## Work function and density of states near the Fermi level for a set of films with (10-10) faces

The table lists work function and density of states near the Fermi level for 13 films with (10-10) faces. All values were obtained from PBEsol calculations in GPAW. Before the present calculations, each structure was relaxed with PBE.

<table>
<tr><th>crystal</th><th>crystal structure</th><th>film</th><th>work function (eV)</th><th>DOS within 0.2 eV of the Fermi level (states/eV per atom)</th></tr>
<tr><td>Ti(10-10)</td><td>–</td><td>11 Å, Ti at the surface</td><td>3.58</td><td>1.34</td></tr>
<tr><td>Mg5Ge(10-10)</td><td>R32</td><td>4.7 Å</td><td>3.71</td><td>0.54</td></tr>
<tr><td>TaWMo(10-10)</td><td>–</td><td>8 Å, Mo at the surface</td><td>4.11</td><td>0.93</td></tr>
<tr><td>CuAuSn2(10-10)</td><td>P-3m1</td><td>14.9 Å</td><td>4.22</td><td>0.41</td></tr>
<tr><td>MnBi(10-10)</td><td>NiAs type</td><td>7.5 Å</td><td>4.37</td><td>0.50</td></tr>
<tr><td>Al3Cu2(10-10)</td><td>P-3m1</td><td>7.2 Å</td><td>4.37</td><td>0.40</td></tr>
<tr><td>MnSb(10-10)</td><td>NiAs type</td><td>7.1 Å</td><td>4.70</td><td>0.60</td></tr>
<tr><td>Ru(10-10)</td><td>–</td><td>9 Å, Ru at the surface</td><td>4.86</td><td>1.30</td></tr>
<tr><td>CoNiAs2(10-10)</td><td>P-3m1</td><td>9.4 Å</td><td>4.93</td><td>0.65</td></tr>
<tr><td>FePt(10-10)</td><td>R-3m</td><td>4.7 Å</td><td>5.02</td><td>0.94</td></tr>
<tr><td>InP(10-10)</td><td>–</td><td>10 Å, P at the surface</td><td>5.34</td><td>0.48</td></tr>
<tr><td>AuPt(10-10)</td><td>R-3m</td><td>5.8 Å</td><td>5.56</td><td>1.03</td></tr>
<tr><td>LiC6(10-10)</td><td>P6/mmm</td><td>3.7 Å</td><td>6.21</td><td>0.18</td></tr>
</table>

In this set, density of states near the Fermi level and work function appear unrelated. The largest work function in the table belongs to LiC6(10-10) (6.21 eV), the smallest to Ti(10-10) (3.58 eV).